Calculations with PBEsol in the unnamed plane-wave code gave the effective hole mass, Young's modulus, effective electron mass and mean nearest-neighbour distance of 17 crystals that contain gallium. These values are collected in the table.

```
crystal             hole mass (mₑ)  Young's modulus (GPa)  electron mass (mₑ)  mean nearest-neighbour distance (Å)
Sc2AlGa4InO12 (P1)             5.1                  146.9                0.31                               1.8793
AlGaO3 (R32)                   1.5                  306.1                0.31                               1.8965
Al4GaB7N12 (P3m1)              0.7                  417.4                0.44                               1.6194
YGaCO (P6_3mc)                 0.5                  235.7                0.62                               2.0521
AlGaP2Se8 (C2)                 0.5                   34.2                0.57                               2.2599
Al3Ga2InP6 (P31m)              0.3                  112.2                0.30                               2.3736
AlGa4InP6 (R3)                 0.3                  116.6                0.15                               2.3698
Sc3Al2GaN6 (C2/m)              0.3                  390.0                0.23                               2.1229
Ga3B2P5 (R3m)                  0.3                  170.5                0.42                               2.1308
Ga3In2P5 (R3m)                 0.2                  105.6                0.11                               2.3996
AlGa4InAs2P4 (Cm)              0.2                  111.3                0.09                               2.3865
GaInN2 (P3m1)                  0.1                  185.1                0.05                               1.9935
Zn3Ga3SbAs2S3 (Cm)             0.1                   92.4                0.10                               2.3842
Al2Ga2SbAs2P (P2)              0.1                   98.2                0.09                               2.4440
GaIn3P4 (Cm)                   0.1                   92.0                0.06                               2.4499
Ga2CuAgTe2S2 (C2)              0.1                   61.7                0.06                               2.4040
AlGaIn4As4P2 (P1)              0.1                   84.1                0.03                               2.4573
```

For Al4GaB7N12, the Young's modulus is 417.4 GPa. No other crystal here reaches that. At the other end stands AlGaP2Se8, with 34.2 GPa. The Young's modulus tends to fall as the mean nearest-neighbour distance rises. It is mostly lower where the mean nearest-neighbour distance is larger.

Ga3In2P5 and AlGaP2Se8 break the tendency. With 2.3996 Å, the mean nearest-neighbour distance of Ga3In2P5 is larger than the 2.2599 Å of AlGaP2Se8. Its Young's modulus, 105.6 GPa, is higher than the 34.2 GPa of AlGaP2Se8. Another counterexample is Sc3Al2GaN6 compared with Sc2AlGa4InO12. Sc3Al2GaN6 has the larger mean nearest-neighbour distance (2.1229 Å vs. 1.8793 Å). Its Young's modulus is higher (390.0 GPa vs. 146.9 GPa). Averaged over the 3 crystals that contain nitrogen, the Young's modulus is 330.8 GPa. Averaged over the others, it is 126.2 GPa.